### Table of ionisation energy, minimum direct gap and electron affinity for films that contain oxygen

For 11 films that contain oxygen we calculated the ionisation energy, minimum direct gap and electron affinity with r2SCAN, using the unnamed plane-wave code, and the results are collected in the following table. We took the crystal structures as relaxed beforehand with PBE.

```
crystal          crystal structure    film  ionisation energy (eV)  minimum direct gap (eV)  electron affinity (eV)
YTaO4(001)                    P2_1  16.1 Å                    3.68                    3.131                   0.716
ZrO2(010)                   P2_1/c  10.5 Å                    3.77                    2.498                   1.272
CaTiTeO2(11-20)               P3m1   5.5 Å                    4.51                    1.081                   3.504
HgSnCO(11-20)                  R3m  10.9 Å                    5.48                    0.546                   4.938
Zn3GeO4(11-20)                 R3m   8.5 Å                    5.75                    1.436                   4.471
Ta2O5(010)                    Pmmn   6.6 Å                    5.91                    3.454                   3.487
Sr2ZrHfO6(100)                I4/m   8.7 Å                    6.10                    4.163                   1.967
KSbO3(11-20)                   R-3   5.5 Å                    6.43                    2.958                   3.474
GaInO3(001)                   C2/m  17.9 Å                    6.74                    0.939                   5.833
NaNbO3(10-11)                  R-3  13.4 Å                    6.84                    4.385                   2.579
GeO2(110)                   rutile  12.7 Å                    8.29                    1.853                   6.463
```

On the whole, the minimum direct gap goes down as the electron affinity goes up: where the electron affinity is larger, the minimum direct gap tends to be smaller. Not every pair fits. Ta2O5(010) has an electron affinity of 3.487 eV and ZrO2(010) one of 1.272 eV, so the electron affinity of Ta2O5(010) is larger, but the minimum direct gap of Ta2O5(010) is larger: 3.454 eV, compared with 2.498 eV for ZrO2(010). A similar electron affinity does not mean a similar minimum direct gap: CaTiTeO2(11-20) has 3.504 eV and Ta2O5(010) has 3.487 eV, but their minimum direct gaps are 1.081 eV and 3.454 eV.